The table lists elastic constant C12, longitudinal speed of sound and c-axis Drude plasma energy for 11 crystals of three elements. I calculated all values with PBEsol in the unnamed plane-wave code.

```json
[
  {"crystal": "SrGa2Au3", "structure": "P6/mmm", "C12 (GPa)": 63.48, "longitudinal speed of sound (km/s)": 3.4, "c-axis Drude plasma energy (eV)": 7.344},
  {"crystal": "CuAgGe2", "structure": "P-3m1", "C12 (GPa)": 88.63, "longitudinal speed of sound (km/s)": 4.1, "c-axis Drude plasma energy (eV)": 6.176},
  {"crystal": "HfTiC", "structure": "R3m", "C12 (GPa)": 74.78, "longitudinal speed of sound (km/s)": 5.2, "c-axis Drude plasma energy (eV)": 3.124},
  {"crystal": "Ti2AlPt", "structure": "P3m1", "C12 (GPa)": 117.53, "longitudinal speed of sound (km/s)": 5.3, "c-axis Drude plasma energy (eV)": 1.843},
  {"crystal": "TaGeC2", "structure": "R3m", "C12 (GPa)": 108.11, "longitudinal speed of sound (km/s)": 5.8, "c-axis Drude plasma energy (eV)": 4.566},
  {"crystal": "TaAlN2", "structure": "P3m1", "C12 (GPa)": 120.90, "longitudinal speed of sound (km/s)": 6.1, "c-axis Drude plasma energy (eV)": 3.756},
  {"crystal": "Al3NiCu2", "structure": "P-3m1", "C12 (GPa)": 101.66, "longitudinal speed of sound (km/s)": 6.2, "c-axis Drude plasma energy (eV)": 6.305},
  {"crystal": "ZrVC", "structure": "R3m", "C12 (GPa)": 110.20, "longitudinal speed of sound (km/s)": 6.3, "c-axis Drude plasma energy (eV)": 4.359},
  {"crystal": "TiMoC", "structure": "I4_1md", "C12 (GPa)": 142.45, "longitudinal speed of sound (km/s)": 6.9, "c-axis Drude plasma energy (eV)": 2.416},
  {"crystal": "TaSiN2", "structure": "P3m1", "C12 (GPa)": 154.42, "longitudinal speed of sound (km/s)": 6.9, "c-axis Drude plasma energy (eV)": 1.503},
  {"crystal": "CoMoSi4", "structure": "P4/mmm", "C12 (GPa)": 140.01, "longitudinal speed of sound (km/s)": 8.0, "c-axis Drude plasma energy (eV)": 3.224}
]
```

The c-axis Drude plasma energy ranges from 1.503 eV for TaSiN2 to 7.344 eV for SrGa2Au3. Crystals with a higher c-axis Drude plasma energy mostly have a lower elastic constant C12. Compare TaGeC2 and HfTiC. The c-axis Drude plasma energy of TaGeC2 is higher (4.566 eV against 3.124 eV), but its elastic constant C12, 108.11 GPa, is higher than that of HfTiC, 74.78 GPa. Mean c-axis Drude plasma energy: 2.461 eV for the 3 crystals that contain titanium, 4.654 eV for the rest.